The table below lists the change in volume per atom, substitution energy and distance to the site's neighbours of 8 sulfur-doped crystals, all calculated with PET-OMat-S in UPET 0.3.1.

| crystal | crystal structure | defect | change in volume (%) | substitution energy (eV) | mean distance to neighbours (Å) |
|---|---|---|---|---|---|
| Ga2BP3 | Cc | S-doped, cell of 36 atoms | 0.1 | 0.208 | 2.03 |
| K5CuSb2 | R-3m | S-doped, +1.2% biaxial strain in the (0001) plane, cell of 32 atoms | -0.8 | -0.884 | 2.20 |
| Sc3Te3N | P-62m | S-doped, cell of 28 atoms | 1.8 | 0.605 | 2.40 |
| Ga2HgSe4 | I-4 | S-doped, cell of 35 atoms | -0.6 | -0.051 | 2.43 |
| AlP | Imm2 | S-doped, +0.8% biaxial strain in the (110) plane, cell of 32 atoms | -0.2 | -0.342 | 2.46 |
| TiMoP2 | Imm2 | S-doped, cell of 36 atoms | -0.1 | -0.039 | 2.49 |
| Ga3InP4 | R3m | S-doped, cell of 32 atoms | 0.4 | -0.079 | 2.51 |
| Al3InAs2P2 | Pm | S-doped, +2.4% biaxial strain in the (001) plane, cell of 32 atoms | -0.1 | -0.172 | 2.58 |

The change in volume per atom and the substitution energy follow each other fairly well. A larger change in volume per atom usually means a higher substitution energy. An exception to this trend shows up with S-doped Ga3InP4 and S-doped TiMoP2. Although S-doped Ga3InP4 has the larger change in volume per atom of the two (0.4 % against -0.1 %), its substitution energy is lower, at -0.079 eV against -0.039 eV. We also see an exception in S-doped Al3InAs2P2 compared with S-doped Ga2HgSe4. At -0.1 %, S-doped Al3InAs2P2 has a larger change in volume per atom than S-doped Ga2HgSe4 (-0.6 %), but a lower substitution energy (-0.172 eV against -0.051 eV). The substitution energy spans from -0.884 eV for S-doped K5CuSb2 up to 0.605 eV for S-doped Sc3Te3N. Defect energies are for neutral defects, with atoms exchanged with the pure elements.